## A table of effective electron mass and minimum direct gap for crystals of space group R3m

The effective electron mass and minimum direct gap shown for these 10 crystals of space group R3m are calculated values, obtained with PBE in CP2K 2026.2. Before these calculations, the crystal structures were relaxed with PBEsol.

| crystal | electron mass (mₑ) | minimum direct gap (eV) |
|---|---|---|
| Y2Sc2GaN5 | 0.280 | 1.1 |
| BaSrZr2O6 | 0.563 | 3.3 |
| ZnSiN2 | 0.257 | 0.8 |
| AlGa4As5 | 0.040 | 0.6 |
| Al4InSb2As3 | 0.082 | 0.5 |
| Al7SbAs6 | 0.330 | 0.9 |
| AlB4N5 | 0.515 | 3.9 |
| AlGa4P5 | 0.416 | 1.8 |
| AlGa4N5 | 0.187 | 2.0 |
| GePb4Te4Se | 0.116 | 0.4 |

No other crystal in the table reaches the effective electron mass of BaSrZr2O6, 0.563 mₑ, and none falls below that of AlGa4As5, 0.040 mₑ. Where the minimum direct gap is larger, the effective electron mass is usually larger too. The rule does not hold for every pair. AlGa4N5 has a larger minimum direct gap than Al7SbAs6 (2.0 eV against 0.9 eV), yet a smaller effective electron mass (0.187 mₑ against 0.330 mₑ).